The following table summarises the minimum optical phonon frequency, lattice parameter a and maximum zone-centre phonon frequency without LO shift of 15 crystals with the Heusler structure, each calculated with PBEsol as implemented in VASP.

```
crystal  min. optical phonon at Γ (cm⁻¹)  a (Å)  max. phonon at Γ, no LO shift (cm⁻¹)
InNi2Sb                            74.81  6.303                                153.11
TiPd2Sn                            89.43  6.380                                179.77
HfInPd2                            91.69  6.498                                157.13
YAg2Sn                             94.43  6.908                                156.40
CuAg2Sn                            96.38  6.480                                147.55
PaInRu2                            99.99  6.603                                162.93
LiIn2Pt                           112.99  6.511                                306.06
NbGaNi2                           127.63  5.907                                200.47
MgZn2Cu                           128.77  6.101                                284.42
FeOs2Sn                           136.74  6.186                                216.04
TiInRh2                           141.60  6.253                                205.23
TiCu2Pt                           158.05  5.961                                248.49
Ti2AlMo                           167.67  6.287                                339.90
AlNi2Ag                           171.99  5.867                                277.02
Be2CoNi                           289.24  5.140                                528.18
```

At the two ends of the range in minimum optical phonon frequency are Be2CoNi, with 289.24 cm⁻¹, and InNi2Sb, with 74.81 cm⁻¹. Looking down the table, one sees that the minimum optical phonon frequency mostly follows the maximum zone-centre phonon frequency without LO shift: crystals with a higher maximum zone-centre phonon frequency without LO shift usually have a higher minimum optical phonon frequency. LiIn2Pt is an exception to this trend: its maximum zone-centre phonon frequency without LO shift is higher than that of TiInRh2 (306.06 cm⁻¹ against 205.23 cm⁻¹), yet its minimum optical phonon frequency is lower (112.99 cm⁻¹ against 141.60 cm⁻¹). Averaged over the 4 crystals that contain nickel, the minimum optical phonon frequency is 165.92 cm⁻¹. For the others, the mean is 119.79 cm⁻¹.